Calculated volume per atom, density, transverse speed of sound and maximum zone-centre phonon frequency without LO shift of crystals that contain sulfur

Listed here are 7 crystals that contain sulfur with their volume per atom, density, transverse speed of sound and maximum zone-centre phonon frequency without LO shift. I obtained every value from SevenNet-l3i5 calculations run in SevenNet 0.13.0.

```
crystal             volume per atom (Å³)  density (g/cm³)  transverse speed of sound (km/s)  max. phonon at Γ, no LO shift (cm⁻¹)
Mg6TeSO12 (R-3)                     10.7            3.849                              4.10                                 787.1
Sr2Cu2SeSF2 (P4mm)                  17.9            5.231                              2.25                                 293.2
Gd2SeS (R-3m)                       23.5            7.525                              2.03                                 260.6
Al2TeSeS (Cc)                       28.3            3.429                              2.02                                 426.6
MgSnPb4S6 (P2/m)                    25.2            6.386                              1.98                                 258.1
Cd2SeS (P3m1)                       28.1            4.968                              1.73                                 242.7
Pb2SeS (C2/m)                       28.6            7.638                              1.73                                 191.5
```

I see a general tendency for maximum zone-centre phonon frequency without LO shift and transverse speed of sound to increase together. Al2TeSeS and Sr2Cu2SeSF2 go against this: Al2TeSeS has the higher maximum zone-centre phonon frequency without LO shift of the two (426.6 cm⁻¹ against 293.2 cm⁻¹), yet its transverse speed of sound is lower (2.02 km/s against 2.25 km/s).